We calculated the maximum atomic spin moment and density of states near the Fermi level of 6 point defects in crystals that contain germanium. The method was PBEsol, and the program was GPAW 26.7.0. The results fill the table below.

| crystal | crystal structure | defect | max. spin moment of an atom (μB) | DOS within 0.4 eV of the Fermi level (states/eV per atom) |
|---|---|---|---|---|
| Mn2Ge | P6_3/mmc | 25% As | 1.9 | 0.97 |
| Mn3Ge | Cu3Au type | 25% Si | 1.6 | 1.07 |
| Fe3Ge | Cu3Au type | 12.5% Si | 2.1 | 0.94 |
| FeGe | P6/mmm | 11.1% Si | 1.4 | 0.80 |
| LaCrGe3 | P6_3/mmc | 16.7% W | 1.5 | 0.43 |
| FeCo2Ge | Heusler | Si-doped, cell of 32 atoms | 2.7 | 1.15 |

Crystals with a higher density of states near the Fermi level mostly have a larger maximum atomic spin moment as well. The rule is not strict, though. Mn3Ge with 25% Si and Fe3Ge with 12.5% Si go against the trend. The density of states near the Fermi level is 1.07 states/eV per atom for Mn3Ge with 25% Si and 0.94 states/eV per atom for Fe3Ge with 12.5% Si. But the maximum atomic spin moment is 1.6 μB for Mn3Ge with 25% Si and 2.1 μB for Fe3Ge with 12.5% Si, so it is smaller for Mn3Ge with 25% Si. Si-doped FeCo2Ge has the largest maximum atomic spin moment in the table, at 2.7 μB. FeGe with 11.1% Si has the smallest, at 1.4 μB.